The table covers 16 films with (110) faces. Their electron affinity and band gap were obtained from calculations with PBE in GPAW.

```
crystal       crystal structure                    film  electron affinity (eV)  band gap (eV)
Mg2SO(110)               P4/mmm                  19.4 Å                   2.681            3.0
CsH(110)              CsCl type                   8.2 Å                   0.791            2.0
SnS2(110)                 Fd-3m                  10.5 Å                   4.957            0.8
NaGe2N3(110)             Cmc2_1                  15.1 Å                   2.678            2.0
Al2AsP(110)                   –  8 Å, As at the surface                   4.246            1.2
ZrO2(110)              I4_1/amd                   7.1 Å                   2.673            3.2
ZnSe2(110)                 Pa-3                   4.5 Å                   4.279            1.0
ZnO(110)            zinc blende                   6.5 Å                   4.648            1.3
Li2S(110)          antifluorite                   6.1 Å                   2.143            3.2
InN(110)            zinc blende                  10.7 Å                   4.799            0.4
Ge(110)                    Ia-3         5.0 Å, H-capped                   3.566            1.3
HfSnS4(110)                Imma                  10.4 Å                   5.180            1.0
CdS(110)            zinc blende                  10.4 Å                   4.415            1.5
SiGe(110)           zinc blende        21.8 Å, H-capped                   3.646            0.8
Si(110)                 diamond         5.8 Å, H-capped                   3.378            1.5
PbSe(110)             rock salt                  15.4 Å                   4.260            0.2
```

Where the band gap is larger, the electron affinity is usually smaller. The trend does not hold for ZnO(110) compared with SiGe(110). With a band gap of 1.3 eV against 0.8 eV, ZnO(110) still has the larger electron affinity, 4.648 eV against 3.646 eV. Splitting the table into the 3 crystals that contain oxygen and the rest gives mean band gaps of 2.5 eV and 1.3 eV.